# Computed band gap and effective electron mass in a set of single layers

This table holds calculated band gap and effective electron mass for 18 single layers. The method was PBEsol, and the program GPAW 26.7.0.

```json
[
  {"crystal": "ZnSnS2", "band gap (eV)": 1.517, "electron mass (mₑ)": 0.513},
  {"crystal": "GaSbSe2S", "band gap (eV)": 0.618, "electron mass (mₑ)": 0.334},
  {"crystal": "AlHO2", "band gap (eV)": 4.334, "electron mass (mₑ)": 0.659},
  {"crystal": "BiSb5Te7Se2", "band gap (eV)": 0.551, "electron mass (mₑ)": 0.108},
  {"crystal": "RbNbCl6", "band gap (eV)": 2.141, "electron mass (mₑ)": 1.132},
  {"crystal": "ZnPbCl6", "band gap (eV)": 1.799, "electron mass (mₑ)": 1.425},
  {"crystal": "PH6CF", "band gap (eV)": 4.161, "electron mass (mₑ)": 0.876},
  {"crystal": "SbAs3Te3Se3", "band gap (eV)": 0.628, "electron mass (mₑ)": 0.096},
  {"crystal": "Mo4Te4Se3S", "band gap (eV)": 1.376, "electron mass (mₑ)": 2.283},
  {"crystal": "Mg2Br3F", "band gap (eV)": 2.339, "electron mass (mₑ)": 0.521},
  {"crystal": "Sc2Sb2Te2SeS3", "band gap (eV)": 0.962, "electron mass (mₑ)": 0.583},
  {"crystal": "Sn3ICl5", "band gap (eV)": 2.200, "electron mass (mₑ)": 0.384},
  {"crystal": "Ga7InSe8", "band gap (eV)": 1.958, "electron mass (mₑ)": 0.159},
  {"crystal": "SiPH6F", "band gap (eV)": 4.887, "electron mass (mₑ)": 0.481},
  {"crystal": "Sc3BiTe3Se3", "band gap (eV)": 0.929, "electron mass (mₑ)": 0.734},
  {"crystal": "Ba3ICl5", "band gap (eV)": 4.933, "electron mass (mₑ)": 0.534},
  {"crystal": "Cd3ICl5", "band gap (eV)": 3.527, "electron mass (mₑ)": 0.435},
  {"crystal": "LiNbCl6", "band gap (eV)": 2.196, "electron mass (mₑ)": 2.054}
]
```

In this table the band gap and the effective electron mass show no clear relation.